Calculated values of density, mean nearest-neighbour distance and formation energy for 6 crystals of space group R3m follow. Method: WC, program: Quantum ESPRESSO 7.5. The column of mean atomic mass was taken from the formulas, not computed.

| crystal | density (g/cm³) | mean nearest-neighbour distance (Å) | formation energy (eV/atom) | mean atomic mass (u) |
|---|---|---|---|---|
| AgPO3 | 4.60 | 1.6870 | -1.189 | 37 |
| TiSiC2 | 3.57 | 1.9304 | -0.108 | 25 |
| Si2GeSn | 4.28 | 2.4462 | 0.108 | 62 |
| AlInBiAs | 5.91 | 2.5741 | -0.088 | 106 |
| Cd2TeSe | 5.72 | 2.6833 | -0.438 | 108 |
| Hf2GeSn | 10.40 | 2.7543 | -0.005 | 137 |

The density is highest for Hf2GeSn at 10.40 g/cm³ and lowest for TiSiC2 at 3.57 g/cm³. As a rule, the entries with higher densities also show higher mean atomic masses. The trend breaks for AgPO3 and Si2GeSn. Although the density of AgPO3 is higher, at 4.60 g/cm³ against 4.28 g/cm³, its mean atomic mass of 37 u is lower than the 62 u of Si2GeSn. Si2GeSn has the heavier atoms but is the less dense of the two. Its atoms take up more room: 23.98 Å³ per atom against 13.48 Å³ for AgPO3. Density is mean atomic mass over volume per atom, so the larger volume outweighs the extra mass.